**Mean nearest-neighbour distance, work function, surface energy and density of states near the Fermi level of films with (010) faces**

This brief collects calculated values of mean nearest-neighbour distance, work function, surface energy and density of states near the Fermi level for 15 films with (010) faces. All calculations were done with r2SCAN in the unnamed code.

| crystal | crystal structure | film | mean nearest-neighbour distance (Å) | work function (eV) | surface energy (J/m²) | DOS within 0.2 eV of the Fermi level (states/eV per atom) |
|---|---|---|---|---|---|---|
| Hf2Ta3C5(010) | Immm | 9.0 Å | 2.174 | 3.5 | 1.638 | 0.2 |
| HfTaNbC3(010) | Imm2 | 6.7 Å | 2.188 | 3.3 | 1.650 | 0.2 |
| Ti2CrN3(010) | Immm | 8.3 Å | 2.035 | 3.2 | 1.283 | 0.3 |
| CoPtSi2(010) | Pmc2_1 | 11.8 Å | 2.274 | 4.7 | 2.226 | 0.3 |
| NiIrSi2(010) | Pmc2_1 | 17.9 Å | 2.313 | 4.7 | 2.857 | 0.3 |
| HfTiNbN3(010) | Imm2 | 6.5 Å | 2.114 | 2.4 | 1.556 | 0.3 |
| HfTa2NbC4(010) | C2/m | 7.9 Å | 2.151 | 3.7 | 3.515 | 0.3 |
| Mg3ZnIn2(010) | P-62m | 5.0 Å | 2.939 | 4.1 | 0.615 | 0.4 |
| NiPtGe2(010) | Pmn2_1 | 11.2 Å | 2.419 | 4.8 | 1.694 | 0.4 |
| ZrTiNbN3(010) | Imm2 | 8.8 Å | 2.142 | 2.5 | 1.485 | 0.4 |
| TiPdSi2(010) | Pmc2_1 | 9.5 Å | 2.419 | 4.7 | 1.361 | 0.5 |
| W2Si3Ge(010) | Amm2 | 4.6 Å | 2.535 | 4.5 | 2.168 | 0.6 |
| TiNbB2(010) | Amm2 | 8.2 Å | 2.049 | 3.9 | 3.711 | 0.7 |
| Ti2SiGe(010) | C2/m | 5.5 Å | 2.631 | 4.1 | 1.709 | 0.8 |
| TaNb2N3(010) | Amm2 | 4.4 Å | 2.109 | 4.0 | 3.327 | 0.9 |

Crystals with a larger work function tend to have a larger mean nearest-neighbour distance as well. One exception is TaNb2N3(010). Its work function of 4.0 eV is larger than the 3.3 eV of HfTaNbC3(010), but its mean nearest-neighbour distance, 2.109 Å, is smaller than that of HfTaNbC3(010), 2.188 Å. The mean work function is 3.0 eV among the 4 crystals that contain nitrogen and 4.2 eV among those that do not. At 4.8 eV, the work function of NiPtGe2(010) is the largest in the set. At the other end is HfTiNbN3(010), with 2.4 eV.